### Crystals that contain titanium: basal-plane product of resistivity and mean free path, Fermi velocity and Drude plasma energy

Calculations with r2SCAN in VASP gave the basal-plane product of resistivity and mean free path, Fermi velocity and Drude plasma energy of 8 crystals that contain titanium. The table shows the results.

| crystal | structure | basal-plane product of resistivity and mean free path (×10⁻¹⁶ Ω m²) | mean Fermi velocity (×10⁵ m/s) | Drude plasma energy (eV) |
|---|---|---|---|---|
| TiIrRuW | P4mm | 7.5 | 3.02 | 4.401 |
| TiAg3 | P4/mmm | 8.2 | 4.07 | 5.282 |
| TiNbC | P3m1 | 8.3 | 2.72 | 4.262 |
| TiAl3 | P4/mmm | 9.9 | 4.25 | 5.282 |
| TiWC2 | P-4m2 | 10.0 | 5.19 | 4.886 |
| TiAl2Ag | P3m1 | 10.4 | 2.43 | 3.658 |
| HfTiCN | P3m1 | 20.6 | 4.54 | 4.313 |
| TiMoC | P3m1 | 38.6 | 2.04 | 1.656 |

The lowest Fermi velocity belongs to TiMoC (2.04 ×10⁵ m/s). The highest belongs to TiWC2 (5.19 ×10⁵ m/s). In most cases, a higher Fermi velocity comes with a higher Drude plasma energy. HfTiCN and TiAg3 go against this trend. HfTiCN has the higher Fermi velocity of the two, 4.54 ×10⁵ m/s against 4.07 ×10⁵ m/s. Yet its Drude plasma energy is lower: 4.313 eV against 5.282 eV.